This table collects the density and net spin moment per atom of 11 crystals of two elements. The values come from PBE+U calculations carried out in VASP.

<table>
<tr><th>crystal</th><th>structure</th><th>density (g/cm³)</th><th>net moment per atom (μB)</th></tr>
<tr><td>CoO</td><td>rock salt</td><td>6.498</td><td>1.502</td></tr>
<tr><td>FeO</td><td>rock salt</td><td>5.970</td><td>2.002</td></tr>
<tr><td>MnF2</td><td>rutile</td><td>3.769</td><td>0.000</td></tr>
<tr><td>GdS</td><td>rock salt</td><td>7.130</td><td>3.569</td></tr>
<tr><td>FeF3</td><td>ReO3 type</td><td>3.186</td><td>1.250</td></tr>
<tr><td>NiF2</td><td>rutile</td><td>4.726</td><td>0.000</td></tr>
<tr><td>HoB2</td><td>P6/mmm</td><td>8.651</td><td>1.356</td></tr>
<tr><td>CoF2</td><td>rutile</td><td>4.454</td><td>0.000</td></tr>
<tr><td>HoBi</td><td>rock salt</td><td>9.488</td><td>1.889</td></tr>
<tr><td>MnO</td><td>rock salt</td><td>5.101</td><td>2.500</td></tr>
<tr><td>VO2</td><td>P4_2/mnm</td><td>4.489</td><td>0.333</td></tr>
</table>

The net spin moment per atom and the density broadly increase together across the table. An exception is MnO. With a larger net spin moment per atom than HoB2 (2.500 μB and 1.356 μB), it has the lower density (5.101 g/cm³ and 8.651 g/cm³). Dividing the table by whether the crystals contain fluorine gives 4 crystals with a mean net spin moment per atom of 0.312 μB and a remainder with a mean of 1.879 μB.